### Computed values for crystals that contain calcium: transverse speed of sound, bulk modulus and mean nearest-neighbour distance

The following table contains the transverse speed of sound, bulk modulus and mean nearest-neighbour distance of 9 crystals that contain calcium. None of the values are measured. They were obtained from calculations with PET-OMAD-S in UPET.

| crystal | structure | transverse speed of sound (km/s) | bulk modulus (GPa) | mean nearest-neighbour distance (Å) |
|---|---|---|---|---|
| CaAl2C2 | P-3m1 | 5.89 | 125 | 2.1774 |
| CaMg2AsN | P4/mmm | 4.24 | 82 | 2.3396 |
| Ca6AsPCl6 | P4/mmm | 3.33 | 43 | 2.8134 |
| CaSi2 | CdI2 type | 3.22 | 57 | 2.5823 |
| CaFe2As2 | I4/mmm | 3.13 | 96 | 2.4519 |
| CaRu2Ge2 | I4/mmm | 2.65 | 109 | 2.5830 |
| Ca2PI | R-3m | 2.47 | 34 | 2.9491 |
| Sr3Ca3Zn2Au2 | Amm2 | 1.63 | 31 | 3.0804 |
| CaI2 | Pnnm | 1.32 | 18 | 3.0854 |

In general, the transverse speed of sound is lower where the mean nearest-neighbour distance is larger, with some exceptions. The comparison of Ca6AsPCl6 with CaFe2As2 runs against this pattern. Although Ca6AsPCl6 has a larger mean nearest-neighbour distance (2.8134 Å versus 2.4519 Å), its transverse speed of sound of 3.33 km/s is higher than that of CaFe2As2 (3.13 km/s).